Electron affinity and mean nearest-neighbour distance for a set of films that contain antimony

The table below lists the calculated electron affinity and mean nearest-neighbour distance of 7 films that contain antimony, obtained with PBEsol in Quantum ESPRESSO 7.5.

```
crystal            crystal structure                    film  electron affinity (eV)  mean nearest-neighbour distance (Å)
SrSb2O6(10-11)                 P-31m                   3.5 Å                   4.543                                 2.00
Ba2LaSbO6(010)                  C2/m                   6.1 Å                   2.535                                 2.15
Al3Sb2P(110)                  Cmc2_1                  12.5 Å                   3.970                                 2.45
Al2SbAs(110)                       –  9 Å, As at the surface                   4.250                                 2.52
CaZrNi2Sb2(11-20)                R3m                   6.5 Å                   3.860                                 2.56
AlIn2Sb3(100)                  I-4m2                   4.5 Å                   3.831                                 2.71
InSb(110)                zinc blende                  11.5 Å                   3.979                                 2.81
```

For this set, knowing electron affinity tells us little about mean nearest-neighbour distance. At the top of the range stands InSb(110), with a mean nearest-neighbour distance of 2.81 Å. At the bottom stands SrSb2O6(10-11), with 2.00 Å.